**Density and volume per atom of crystals of space group Pm that contain sulfur**

Let me start with what is in the table: 19 crystals of space group Pm that contain sulfur and their density and volume per atom, each value from a MACE 0.3.16 calculation with MACE-MPA-0.

| crystal | density (g/cm³) | volume per atom (Å³) |
|---|---|---|
| Mg2ZnCdS2O2 | 3.78 | 17.73 |
| Re3MoSb2S4 | 9.08 | 18.77 |
| Zn3CdS4 | 4.19 | 21.64 |
| Ca4ZrHf3S12 | 4.47 | 21.78 |
| Mg2Sn2SeS3 | 4.27 | 22.44 |
| Mg3Zn5Se4S4 | 3.78 | 23.16 |
| Ag5PS4ICl | 4.97 | 23.97 |
| Zn2Hg2SeS3 | 6.05 | 24.25 |
| MgMnCd2S4 | 3.68 | 24.41 |
| Mg4TeS3 | 2.58 | 25.83 |
| Mg4Se3S | 2.90 | 26.20 |
| Mg5Cd2Hg3TeSeS8 | 4.44 | 26.39 |
| Na10In2Se7S | 3.24 | 26.79 |
| Zn2Hg2TeSeS2 | 6.21 | 26.82 |
| Mg4TeSe2S | 3.09 | 27.89 |
| MgHg5Se3S3 | 6.63 | 28.39 |
| Mg2HgTeSeS | 4.57 | 29.53 |
| Ba4Ge2TeSe4S3 | 4.52 | 32.42 |
| Pb4Te2SeS | 7.58 | 32.72 |

Sorting these crystals by volume per atom tells us nothing clear about their density. Here the relation is simple. Density equals mean atomic mass over volume per atom, and with u and Å³ the factor 1.6605 converts the result to g/cm³.